# Table of elastic constant C11 and effective hole mass for crystals that contain rubidium

The table covers 10 crystals that contain rubidium. Each row gives the elastic constant C11 and effective hole mass as calculated with PBEsol in GPAW.

| crystal | C11 (GPa) | hole mass (mₑ) |
|---|---|---|
| RbKSn2O3 (R-3m) | 81.77 | 0.19 |
| RbSnAs (P6_3mc) | 52.91 | 0.26 |
| RbLuTe2 (R-3m) | 58.07 | 0.28 |
| RbMgSb (P4/nmm) | 52.90 | 0.48 |
| Rb2AlInSe4 (I-42m) | 40.99 | 0.60 |
| RbSr2AsI2 (P-6m2) | 39.43 | 0.76 |
| RbBiTe2 (P6_3/mmc) | 44.70 | 1.14 |
| RbAgCl2 (P-3m1) | 42.01 | 1.40 |
| RbKS (P4/nmm) | 31.52 | 1.72 |
| Rb4HCl3 (P4/mmm) | 26.42 | 1.84 |

The extremes of the elastic constant C11 are RbKSn2O3 at 81.77 GPa and Rb4HCl3 at 26.42 GPa. The effective hole mass and the elastic constant C11 tend to move in opposite directions in this table. Compare RbBiTe2 with Rb2AlInSe4: at 1.14 mₑ against 0.60 mₑ, the effective hole mass of RbBiTe2 is larger, while its elastic constant C11 of 44.70 GPa is higher than the 40.99 GPa of Rb2AlInSe4. The comparison of RbAgCl2 with RbSr2AsI2 likewise goes against the trend. The effective hole mass of RbAgCl2 is larger (1.40 mₑ vs. 0.76 mₑ), yet the elastic constant C11 of RbAgCl2 is higher (42.01 GPa vs. 39.43 GPa).